The table below gives the effective hole mass and band gap of 8 crystals of 5 elements, calculated with r2SCAN in the unnamed plane-wave code. The geometries used here are not relaxed with the same method as the properties. They come from an earlier relaxation with PBEsol.

```
crystal                hole mass (mₑ)  band gap (eV)
Al3Ga2InAs2P4 (P1)              0.256          1.705
Zn2CdHgTe2Se2 (Pm)              0.165          0.607
Al3Ga5InSb3As6 (P31m)           0.134          0.509
Cs4ZrHfIBr11 (Cm)               1.099          2.823
Mg3SiGe2P3N3 (P31m)             0.375          1.792
Al3Ga2InAs4P2 (P1)              0.241          1.661
Zn2CdHgTe2Se2 (Pc)              0.172          0.681
MgCdGeSnO6 (R3)                 1.914          2.248
```

The band gap and the effective hole mass broadly rise together: entries whose band gap is larger mostly have an effective hole mass that is larger too. An exception is Cs4ZrHfIBr11 compared with MgCdGeSnO6: although the band gap of Cs4ZrHfIBr11 is larger (2.823 eV against 2.248 eV), its effective hole mass is smaller (1.099 mₑ against 1.914 mₑ).